### Calculated gap between filled and empty levels and change in volume per atom of point defects in crystals that contain bromine

All gap between filled and empty levels and change in volume per atom values for the 10 point defects in crystals that contain bromine below were calculated in VASP at the PBE+D3(BJ) level.

| crystal | crystal structure | defect | gap between filled and empty levels (eV) | change in volume (%) |
|---|---|---|---|---|
| AuBr | P4_2/ncm | 25% Cd, +1.2% biaxial strain in the (001) plane | 0.000 | 6.2 |
| BeBr2 | Ibam | Ag-doped, cell of 30 atoms | 0.254 | 3.5 |
| BiSBr | Pnma | Se-doped, cell of 24 atoms | 1.845 | 1.2 |
| SbSBr | Pnma | Se-doped, cell of 24 atoms | 1.560 | 1.1 |
| MgCdI2Br2 | Pmm2 | 12.5% Te | 0.553 | 0.7 |
| HgIBr | P-4m2 | 25% Te | 0.065 | -0.2 |
| SbBr3 | C2/m | Cl-doped, cell of 32 atoms | 2.203 | -0.4 |
| TiBr4 | C2/c | 4.17% S | 0.514 | -0.7 |
| Mg2IBr3 | P3m1 | 11.1% S | 0.000 | -1.3 |
| PdBr2 | C2/c | 12.5% Te | 0.000 | -5.9 |

The values give no clear sign that the change in volume per atom depends on the gap between filled and empty levels here. The change in volume per atom is largest for AuBr with 25% Cd, at 6.2 %, and smallest for PdBr2 with 12.5% Te, at -5.9 %.